We calculated the minimum direct gaps of 11 crystals that contain oxygen with r2SCAN, using VASP, and collect the results in the table below. All calculations were performed on structures that had previously been relaxed with PBEsol. The mean atomic mass listed in the table is not a calculated quantity but follows directly from the chemical formula.

| crystal | minimum direct gap (eV) | mean atomic mass (u) |
|---|---|---|
| ScInO3 (R-3c) | 2.519 | 41.6 |
| YIn2BiO6 (P-3m1) | 2.662 | 62.4 |
| LaLuAl2O6 (I-42m) | 4.433 | 46.4 |
| Na2BrClO6 (Cm) | 4.219 | 25.7 |
| Zr2GaTlO6 (Amm2) | 2.771 | 55.3 |
| BaZr2PbO6 (I4mm) | 3.936 | 62.3 |
| V2AgHO6 (R3) | 1.211 | 30.7 |
| Si2SnO6 (C222) | 3.899 | 30.1 |
| BiAsO4 (I4_1/a) | 3.517 | 58.0 |
| Ca2TaBiO6 (I4/m) | 2.806 | 56.6 |
| LiTa2AgO6 (R3) | 2.535 | 57.3 |

Of all entries, the minimum direct gap is largest for LaLuAl2O6, at 4.433 eV, and smallest for V2AgHO6, at 1.211 eV. No systematic correlation between the minimum direct gap and the mean atomic mass is apparent in these data. The minimum direct gap of ScInO3 (2.519 eV) is close to that of LiTa2AgO6 (2.535 eV), while the mean atomic mass of ScInO3 (41.6 u) departs clearly from that of LiTa2AgO6 (57.3 u).